**Vanadium-doped crystals: density of states near the Fermi level and substitution energy**

Below you will find 10 vanadium-doped crystals, together with their density of states near the Fermi level and substitution energy. These numbers were calculated using the unnamed code and PBEsol.

```
crystal,crystal structure,defect,DOS within 0.4 eV of the Fermi level (states/eV per atom),substitution energy (eV)
Ta3Nb5N8,Pm,"V-doped, cell of 32 atoms",0.21,0.3
Ti2MoSi6,C222,"V-doped, cell of 36 atoms",0.32,0.1
TiSi2,Fddd,"V-doped, cell of 36 atoms",0.35,0.3
Rh2WO6,P4_2/mnm,"V-doped, cell of 36 atoms",0.35,-0.2
Al,I4/mmm,"V-doped, cell of 36 atoms",0.43,-0.5
ZrTiTe2N,–,"V-doped, sheet, cell of 35 atoms",0.46,1.5
Ti2WMoSi4,Pmm2,"V-doped, cell of 32 atoms",0.47,0.5
Mo3Ge,Pm-3n,"V-doped, cell of 32 atoms",0.50,-0.6
AlRu,CsCl type,"V-doped, cell of 32 atoms",0.66,0.6
NbRu3,Cu3Au type,"V-doped, cell of 32 atoms",1.08,0.3
```

The density of states near the Fermi level ranges from 0.21 states/eV per atom for V-doped Ta3Nb5N8 up to 1.08 states/eV per atom for V-doped NbRu3. For these crystals, the substitution energy and the density of states near the Fermi level do not appear to be related in any clear way. The defect energies are for neutral defects, with atoms exchanged with the pure elements.